### Table of band gaps for crystals of three elements

The following 14 crystals of three elements were calculated with revTPSS in VASP 6.6.1, and the table gives their band gaps. Geometry relaxation had been carried out with r2SCAN+D3(BJ) and was not repeated here. The column of mean atomic mass is included for reference and is determined by composition alone.

\begin{tabular}{lrr}
\hline
crystal & mean atomic mass (u) & band gap (eV) \\
\hline
NbSeS (P-3m1) & 68.0 & 0.000 \\
ReSeS (P-3m1) & 99.1 & 0.000 \\
TiSn3Se8 (P2/m) & 86.3 & 0.000 \\
ZrSeS (P-3m1) & 67.4 & 0.000 \\
ReMoS4 (R3m) & 68.4 & 0.000 \\
NbBiTe4 (P2\_1/m) & 135.4 & 0.000 \\
ZrSn3Se8 (P-3m1) & 89.9 & 0.200 \\
Ga3InTe4 (P3m1) & 104.3 & 0.493 \\
Pt4SeS7 (P3m1) & 90.3 & 0.507 \\
MoSeS (P-3m1) & 69.0 & 0.582 \\
WSeS (P-3m1) & 98.3 & 0.752 \\
CdSnS2 (R3m) & 73.8 & 0.844 \\
Ga3InSe4 (P3m1) & 80.0 & 0.860 \\
FeC5O5 (C2/c) & 17.8 & 3.720 \\
\hline
\end{tabular}

No clear dependence of the mean atomic mass on the band gap can be read from the table.